Calculated values of the density and volume per atom are reported for 10 crystals that contain oxygen. UPET 0.3.1 was used throughout, with PET-OMat-S as the method. No calculation is involved in the mean atomic mass, which is fixed by the formula of each compound.

| crystal | density (g/cm³) | volume per atom (Å³) | mean atomic mass (u) |
|---|---|---|---|
| AlCo2O4 (spinel) | 4.935 | 10.04 | 29.83 |
| ScBiO3 (cubic perovskite) | 7.423 | 13.51 | 60.39 |
| AuSbO2 (R-3m) | 8.204 | 17.75 | 87.68 |
| TaNbGeO6 (P4_2nm) | 6.389 | 12.78 | 49.16 |
| NdPO4 (P6_222) | 4.184 | 15.82 | 39.87 |
| KAlMo2O8 (P-3m1) | 3.208 | 16.65 | 32.16 |
| AlInO3 (R3c) | 5.978 | 10.54 | 37.96 |
| HfTi3O8 (C222) | 5.048 | 12.34 | 37.51 |
| Pd2PbO3 (Cmmm) | 8.558 | 15.14 | 78.01 |
| Zr2Pb4Sb2O13 (Imm2) | 7.717 | 14.99 | 69.66 |

Crystals with a higher mean atomic mass tend to have a higher density as well. A deviation is observed for NdPO4 compared with HfTi3O8. Its mean atomic mass is higher (39.87 u against 37.51 u), but its density (4.184 g/cm³) is lower than that of HfTi3O8 (5.048 g/cm³). Since the density is the mean atomic mass divided by the volume per atom, the heavier atoms of NdPO4 are compensated by the room they occupy. With a volume per atom of 15.82 Å³ against 12.34 Å³ for HfTi3O8, NdPO4 is therefore the less dense of the two. For the 3 crystals that contain aluminium, the density averages 4.707 g/cm³, against 6.789 g/cm³ for all other entries. The density ranges from 3.208 g/cm³ for KAlMo2O8 to 8.558 g/cm³ for Pd2PbO3.